Table of effective electron mass and density for crystals that contain hafnium

The table holds calculated effective electron mass and density for 12 crystals that contain hafnium. The method was PBE, and the program was GPAW.

```
crystal             electron mass (mₑ)  density (g/cm³)
KHfPBr2 (P-6m2)                  1.182             4.28
HfSi4GeC6 (P3m1)                 0.939             5.14
Ba2HfTiO6 (P4/mmm)               0.688             7.07
Ba3HfTi2O9 (P-3m1)               0.666             6.72
HfSi2O6 (C222)                   0.580             3.49
HfTi3C4 (P-43m)                  0.529             5.52
HfGeN2O (Cm)                     0.499             6.08
Hf2SiSnO8 (Pc)                   0.455             7.60
Hf2SiGeO8 (Immm)                 0.391             7.42
HfZn2SiO6 (R3)                   0.347             6.98
ZrHfSe4 (P2_1/m)                 0.340             6.88
HfGeO4 (P-4m2)                   0.234             8.01
```

HfGeO4 has the highest density in the table, 8.01 g/cm³. The lowest density belongs to HfSi2O6, with 3.49 g/cm³. Sort the crystals by density. The effective electron mass then mostly falls. So a higher density tends to mean a smaller effective electron mass. Compare Ba2HfTiO6 and HfGeN2O. The density is higher for Ba2HfTiO6, 7.07 g/cm³ against 6.08 g/cm³. Still, the effective electron mass of Ba2HfTiO6 is larger, 0.688 mₑ against 0.499 mₑ. The mean density is 6.67 g/cm³ for the 8 crystals that contain oxygen. For the others it is 5.46 g/cm³.